Calculations with r2SCAN, carried out in GPAW, yielded the band gap and effective electron mass of the 11 crystals of space group Fm-3m shown in the table. Relaxation of the crystal structures had been carried out with PBEsol before these calculations.

```
crystal     band gap (eV)  electron mass (mₑ)
TiSnPb2O6            3.08               0.300
Cs2TeBr6             2.14               0.414
Cs2NaAlCl6           4.94               0.454
RbKMg2F6             8.30               0.496
Cs2MgZnF6            6.45               0.511
Na2LiAlH6            3.33               0.532
Cs2TeCl6             2.84               0.628
Cs2NaLuCl6           6.03               1.155
Cs2NaYCl6            5.68               1.380
KNa2BiF6             3.79               1.421
Rb2NiF6              2.59               3.402
```

The effective electron mass ranges from 0.300 mₑ for TiSnPb2O6 to 3.402 mₑ for Rb2NiF6. No consistent connection is found here between effective electron mass and band gap.